**Shear modulus, elastic constant C11 and density across crystals of three elements**

Here are 7 crystals of three elements with their shear modulus, elastic constant C11 and density. These values come from PET-OMat-S calculations run in UPET 0.3.1.

```
crystal             shear modulus (GPa)  C11 (GPa)  density (g/cm³)
YInAg (I4mm)                       22.2       72.5              7.3
Ca3GeP (Pm-3m)                     22.3       85.1              2.4
SiGe3C (R3m)                       52.4      143.4              4.7
Ti2Ni3S2 (R-3m)                    50.5      181.6              5.9
Ta2PtO6 (P4_2/mnm)                 64.0      225.8              9.6
Zr2WN3 (P-3m1)                     98.1      382.6              9.9
Ta3W2C5 (R-3m)                    165.2      549.4             14.7
```

As a rough rule, crystals with a higher shear modulus here also tend to have a higher elastic constant C11, though not in every case. For SiGe3C and Ti2Ni3S2, the shear modulus is 52.4 GPa and 50.5 GPa, and the elastic constant C11 is 143.4 GPa and 181.6 GPa. Here the crystal with the higher shear modulus has the lower elastic constant C11, against the tendency. If you sort by elastic constant C11, Ta3W2C5 comes out on top with 549.4 GPa and YInAg at the bottom with 72.5 GPa.